### Maximum atomic spin moments of crystals that contain praseodymium

With r2SCAN in VASP, the maximum atomic spin moments were calculated for 11 crystals that contain praseodymium. The table collects the results. For the crystal structures, a prior relaxation with PBE was used. Of the listed quantities, only the mean atomic mass is not a calculated result, since the formula fixes it.

```
crystal            max. spin moment of an atom (μB)  mean atomic mass (u)
PrHg2 (P6/mmm)                                2.304                 180.7
PrCd3 (R-3m)                                  2.218                 119.5
PrLuSn6 (P4/mmm)                              2.187                 128.5
PrY (R-3m)                                    2.183                 114.9
PrTiSO2 (P4/mmm)                              2.172                  50.6
Pr2TiAlO6 (R-3)                               2.141                  45.3
PrAg2Si2 (I4/mmm)                             2.026                  82.6
PrZn5 (P6/mmm)                                2.026                  78.0
PrRu3C2 (P6/mmm)                              1.983                  78.0
PrH3O3 (P6_3/m)                               1.840                  27.4
Pr2CuO4 (I4/mmm)                              1.713                  58.5
```

On the whole, maximum atomic spin moment follows mean atomic mass: where the mean atomic mass is higher, the maximum atomic spin moment tends to be larger. One exception is PrRu3C2: its mean atomic mass is higher than that of Pr2TiAlO6 (78.0 u against 45.3 u), yet its maximum atomic spin moment is smaller, at 1.983 μB against 2.141 μB. Of all entries, PrHg2 has the largest maximum atomic spin moment (2.304 μB) and Pr2CuO4 the smallest (1.713 μB). Of the entries, 4 contain oxygen. Their mean maximum atomic spin moment is 1.967 μB, while the remaining crystals average 2.132 μB.